Below are electron affinity, band gap and ionisation energy for 10 films with (001) faces that contain silicon. Every value is a calculated result. The calculations used PBEsol and were run in GPAW 26.7.0.

| crystal | crystal structure | film | electron affinity (eV) | band gap (eV) | ionisation energy (eV) |
|---|---|---|---|---|---|
| Si3GeO8(001) | Immm | 9.1 Å | 5.32 | 2.192 | 7.51 |
| ZnSiO3(001) | C2/m | 5.5 Å | 4.63 | 2.474 | 7.10 |
| SiO2(001) | P4_12_12 | 8.7 Å | 4.51 | 3.617 | 8.12 |
| Si(001) | C2/m | 17.3 Å, H-capped | 4.16 | 0.664 | 4.82 |
| Hf3Si2O10(001) | – | 8 Å, Si at the surface | 3.90 | 3.380 | 7.28 |
| Mg6SiGe2(001) | Immm | 20.2 Å | 3.75 | 0.195 | 3.95 |
| Si3Ge(001) | P2/m | 6.7 Å, H-capped | 3.63 | 0.948 | 4.58 |
| SiGe2(001) | C2/c | 6.5 Å, H-capped | 3.58 | 1.098 | 4.68 |
| ZrSiO4(001) | I4_1/a | 5.2 Å | 3.24 | 4.177 | 7.42 |
| Al2Si2O7(001) | C2/c | 13.2 Å | 2.07 | 4.816 | 6.89 |

The highest ionisation energy in the table is that of SiO2(001), 8.12 eV. The lowest is that of Mg6SiGe2(001), 3.95 eV. As a rule, the band gap is larger in crystals whose ionisation energy is higher. Si3GeO8(001) and Al2Si2O7(001) are an example of an exception. Although the ionisation energy of Si3GeO8(001) is higher, at 7.51 eV against 6.89 eV, its band gap is smaller, at 2.192 eV against 4.816 eV.